The table holds calculated ionisation energy and minimum direct gap of 10 films with (100) faces. Method: PW91. Program: VASP 6.6.1. The structures used here come from a relaxation with PBEsol. That step came first.

<table>
<tr><th>crystal</th><th>crystal structure</th><th>film</th><th>ionisation energy (eV)</th><th>minimum direct gap (eV)</th></tr>
<tr><td>Sc2O3(100)</td><td>C2/m</td><td>11.3 Å</td><td>6.5</td><td>3.8</td></tr>
<tr><td>SiO2(100)</td><td>P4_12_12</td><td>10.1 Å</td><td>7.8</td><td>2.6</td></tr>
<tr><td>TiO2(100)</td><td>rutile</td><td>9.2 Å</td><td>7.8</td><td>2.4</td></tr>
<tr><td>HfTiO4(100)</td><td>C2/m</td><td>10.0 Å</td><td>6.1</td><td>2.1</td></tr>
<tr><td>AlB2N3(100)</td><td>I-4m2</td><td>6.8 Å</td><td>5.4</td><td>1.4</td></tr>
<tr><td>In3SbP2(100)</td><td>I-4m2</td><td>4.3 Å</td><td>4.7</td><td>1.1</td></tr>
<tr><td>GaIn2As3(100)</td><td>I-4m2</td><td>8.4 Å</td><td>4.9</td><td>0.9</td></tr>
<tr><td>LiAlBr4(100)</td><td>Cmmm</td><td>16.8 Å</td><td>6.2</td><td>0.8</td></tr>
<tr><td>Sc2AlN3(100)</td><td>Cmc2_1</td><td>5.3 Å</td><td>2.9</td><td>0.8</td></tr>
<tr><td>HgGeSe2(100)</td><td>Pmn2_1</td><td>7.8 Å</td><td>5.4</td><td>0.5</td></tr>
</table>

Sc2O3(100) has the largest minimum direct gap in the table, 3.8 eV. The smallest minimum direct gap belongs to HgGeSe2(100), with 0.5 eV. Crystals with a larger minimum direct gap mostly have a higher ionisation energy as well.

Compare AlB2N3(100) and LiAlBr4(100). For AlB2N3(100), the minimum direct gap is 1.4 eV, for LiAlBr4(100) it is 0.8 eV. So the minimum direct gap of AlB2N3(100) is larger. But the ionisation energy of AlB2N3(100), 5.4 eV, is lower than that of LiAlBr4(100), 6.2 eV. A further exception follows. In3SbP2(100) has a larger minimum direct gap than HgGeSe2(100) (1.1 eV against 0.5 eV). Its ionisation energy is lower (4.7 eV against 5.4 eV). The crystals that contain oxygen number 4. Their minimum direct gap is 2.7 eV on average, against 0.9 eV for the others.